Calculated bulk modulus and elastic constant C44 of crystals of space group P-43m that contain phosphorus

We begin with a table of 6 crystals of space group P-43m that contain phosphorus, giving the bulk modulus and elastic constant C44 of each as calculated with MACE-MPA-0+D3(BJ) in the program MACE.

```
crystal    bulk modulus (GPa)  C44 (GPa)
In4Sb3P                  48.3       25.9
Al4AsP3                 100.3       60.4
In4PN3                  114.2       51.9
NaCaIn3P4                54.3       15.6
In4As3P                  61.8       33.2
NaSrIn3P4                52.8        9.5
```

Looking down the bulk modulus column, the values run from 48.3 GPa for In4Sb3P up to 114.2 GPa for In4PN3. The bulk modulus and the elastic constant C44 broadly rise together: the crystals with a higher bulk modulus are, for the most part, those with a higher elastic constant C44. This does not hold for every pair. Although the bulk modulus of In4PN3 (114.2 GPa) is higher than that of Al4AsP3 (100.3 GPa), the elastic constant C44 of In4PN3 is lower: 51.9 GPa against 60.4 GPa.